Distance to the site's neighbours and change in volume per atom of point defects in crystals that contain sulfur

Calculated with LDA in VASP 6.6.1, the distance to the site's neighbours and change in volume per atom of 14 point defects in crystals that contain sulfur are summarized in the following table.

| crystal | crystal structure | defect | mean distance to neighbours (Å) | change in volume (%) |
|---|---|---|---|---|
| ZnCd3S4 | P-43m | 25% In | 2.506 | 2.67 |
| Zn4CdSe2S3 | R3m | Br-doped, cell of 30 atoms | 2.607 | 2.32 |
| TaNbS4 | P6_3/mmc | 12.5% As | 2.656 | 1.93 |
| ZrHfS4 | P-3m1 | Sb-doped, cell of 24 atoms | 2.572 | 1.28 |
| In2Cu2Se3S | C2 | 16.7% Cl | 2.597 | 1.20 |
| Al2CS | R3m | P-doped, −2% biaxial strain in the (0001) plane, cell of 28 atoms | 2.290 | 0.99 |
| Al2CdS4 | I-4 | Mg-doped, cell of 35 atoms | 2.411 | 0.17 |
| Mg3SeS2 | P-3m1 | As-doped, cell of 24 atoms | 2.669 | 0.14 |
| WS2 | P6_3/mmc | Cl-doped, +3% biaxial strain in the (0001) plane, cell of 24 atoms | 2.505 | -0.13 |
| Pb4Te2SeS | R3m | As-doped, cell of 32 atoms | 2.948 | -0.30 |
| Y4P2S3 | P-6m2 | Cl-doped, cell of 27 atoms | 2.668 | -0.44 |
| ZrSnS4 | Imma | P-doped, cell of 24 atoms | 2.664 | -0.75 |
| Zn5CdTe3S3 | P3m1 | As-doped, cell of 36 atoms | 2.375 | -2.11 |
| Ag3SbS3 | R3c | Ti-doped, cell of 28 atoms | 2.284 | -2.86 |

The change in volume per atom ranges from -2.86 % for Ti-doped Ag3SbS3 to 2.67 % for ZnCd3S4 with 25% In. For these crystals, knowing the change in volume per atom gives little indication of the distance to the site's neighbours.